Calculated change in volume per atom, maximum gap near the Fermi level and distance to the site's neighbours for magnesium-doped crystals that contain arsenic

VASP 6.6.1 was used with r2SCAN to calculate change in volume per atom, maximum gap near the Fermi level and distance to the site's neighbours. The calculations cover 6 magnesium-doped crystals that contain arsenic. The table below gives the results.

\begin{tabular}{lrrrrr}
\hline
crystal & crystal structure & defect & change in volume (\%) & max. gap near the Fermi level (eV) & mean distance to neighbours (Å) \\
\hline
AlInAs2 & P3m1 & Mg-doped, cell of 36 atoms & 0.5 & 1.1 & 2.5955 \\
SrAgAs & P6\_3/mmc & Mg-doped, cell of 24 atoms & 0.8 & 0.3 & 2.5810 \\
AlInAsP & Pmm2 & Mg-doped, cell of 32 atoms & 1.0 & 1.5 & 2.5523 \\
AlGaInAs3 & P3m1 & Mg-doped, cell of 24 atoms & -0.9 & 0.8 & 2.5511 \\
Al2AsP & R3m & Mg-doped, cell of 28 atoms & 1.2 & 1.8 & 2.5298 \\
Al2GaAsP2 & Imm2 & Mg-doped, cell of 30 atoms & 1.0 & 1.7 & 2.5253 \\
\hline
\end{tabular}

In this table, a larger distance to the site's neighbours tends to go with a smaller maximum gap near the Fermi level. The tendency has exceptions. The tendency does not hold for every pair. For Mg-doped AlInAs2, the distance to the site's neighbours is larger than for Mg-doped SrAgAs (2.5955 Å and 2.5810 Å), but the maximum gap near the Fermi level is larger (1.1 eV and 0.3 eV).